Calculated substitution energy, maximum gap near the Fermi level, maximum atomic spin moment and change in volume per atom for point defects in crystals that contain oxygen

The table below lists the substitution energy, maximum gap near the Fermi level, maximum atomic spin moment and change in volume per atom of 9 point defects in crystals that contain oxygen, calculated with PBEsol in the unnamed plane-wave code.

\begin{tabular}{lrrrrrr}
\hline
crystal & crystal structure & defect & substitution energy (eV) & max. gap near the Fermi level (eV) & max. spin moment of an atom (μB) & change in volume (\%) \\
\hline
CaFe2Si4O12 & C2 & N-doped, cell of 38 atoms & 4.0 & 0.3 & 3.8 & -2.26 \\
ZnO & wurtzite & Pd-doped, cell of 36 atoms & 4.5 & 0.2 & 1.1 & 1.29 \\
TiO2 & Pbcn & N-doped, cell of 24 atoms & 5.0 & 1.5 & 0.5 & 0.96 \\
MgMoO4 & C2/m & Ta-doped, cell of 24 atoms & 0.1 & 3.3 & 0.3 & 0.87 \\
MgAl2O4 & spinel & Ge-doped, cell of 56 atoms & 5.8 & 3.5 & 0.3 & 1.43 \\
InGaZnO4 & R3m & Li-doped, cell of 49 atoms & 3.3 & 1.4 & 0.2 & -0.38 \\
Na2MoO4 & spinel & Ta-doped, cell of 56 atoms & 0.6 & 4.3 & 0.2 & 0.62 \\
CaWO4 & I4\_1/a & Bi-doped, cell of 48 atoms & 6.5 & 3.6 & 0.1 & 0.63 \\
Al3GaO6 & R3 & Cd-doped, cell of 40 atoms & 4.6 & 4.1 & 0.1 & 2.18 \\
\hline
\end{tabular}

On the whole, the maximum atomic spin moment runs against the maximum gap near the Fermi level. Where the maximum gap near the Fermi level is larger, the maximum atomic spin moment is usually smaller. Compare Ta-doped MgMoO4 with Li-doped InGaZnO4. The former has the larger maximum gap near the Fermi level, 3.3 eV against 1.4 eV, but its maximum atomic spin moment is larger, 0.3 μB against 0.2 μB.

Ta-doped Na2MoO4 and Bi-doped CaWO4 likewise run against the tendency, since Ta-doped Na2MoO4 combines the larger maximum gap near the Fermi level of the two, 4.3 eV versus 3.6 eV, with a maximum atomic spin moment of 0.2 μB that is larger than the 0.1 μB found for Bi-doped CaWO4. At 4.3 eV, the maximum gap near the Fermi level of Ta-doped Na2MoO4 is the largest listed, whereas that of Pd-doped ZnO, at 0.2 eV, is the smallest.